The numbers below are calculated, not measured. They give density of states near the Fermi level and work function for 7 films that contain ruthenium, from LDA runs in Quantum ESPRESSO 7.5. Before these runs, the structures were relaxed with a different method, PBE.

| crystal | crystal structure | film | DOS within 0.2 eV of the Fermi level (states/eV per atom) | work function (eV) |
|---|---|---|---|---|
| NiRu(101) | – | 8 Å, Ni at the surface | 1.49 | 5.5 |
| AlNiRu2(101) | – | 8 Å, Al at the surface | 1.22 | 5.0 |
| NiCuRu2(101) | – | 8 Å, Cu at the surface | 1.31 | 5.4 |
| TiTaNiRu(110) | – | 9 Å, Ni at the surface | 1.08 | 4.3 |
| TiTaRu2(110) | – | 9 Å, Ru at the surface | 0.74 | 4.9 |
| LiGa2Ru(110) | Heusler | 10.7 Å | 0.46 | 4.4 |
| TaAlRu2(110) | P4/mmm | 6.6 Å | 0.79 | 5.0 |

Crystals with a larger work function mostly have a higher density of states near the Fermi level as well. It's a tendency, not a rule. Compare TiTaRu2(110) with TiTaNiRu(110). TiTaRu2(110) has a larger work function (4.9 eV against 4.3 eV). Its density of states near the Fermi level, though, is lower: 0.74 states/eV per atom against 1.08 states/eV per atom. For density of states near the Fermi level, NiRu(101) is at the top with 1.49 states/eV per atom. LiGa2Ru(110) is at the bottom with 0.46 states/eV per atom.